Quantum ESPRESSO 7.5 calculations at the PBEsol level gave the minimum direct gap, electron affinity and ionisation energy of the 8 films that contain calcium listed here.

| crystal | crystal structure | film | minimum direct gap (eV) | electron affinity (eV) | ionisation energy (eV) |
|---|---|---|---|---|---|
| KCaCO3F(11-20) | – | 8 Å, O at the surface | 3.983 | 1.778 | 5.76 |
| BaCaH2Cl2(100) | – | 9 Å, Ca at the surface | 3.870 | 2.150 | 5.92 |
| Rb2CaH4(001) | – | 15 Å, H at the surface | 3.009 | 1.014 | 4.02 |
| CaTiO3(001) | Pnma | 10.7 Å | 2.763 | 3.427 | 6.19 |
| CaTe(110) | rock salt | 8.9 Å | 1.704 | 2.938 | 4.43 |
| CaPbTe2(11-20) | – | 9 Å, Te at the surface | 1.664 | 3.320 | 4.71 |
| SrCa4S5(11-20) | R-3m | 6.1 Å | 1.450 | 2.535 | 3.98 |
| SrCaSi(010) | Pnma | 9.8 Å | 0.357 | 2.584 | 2.91 |

The minimum direct gap ranges from 0.357 eV for SrCaSi(010) to 3.983 eV for KCaCO3F(11-20). Crystals with a larger minimum direct gap mostly have a higher ionisation energy. Compare KCaCO3F(11-20) and CaTiO3(001): the minimum direct gap is 3.983 eV against 2.763 eV, the ionisation energy 5.76 eV against 6.19 eV, so KCaCO3F(11-20) combines a larger minimum direct gap with an ionisation energy that is lower.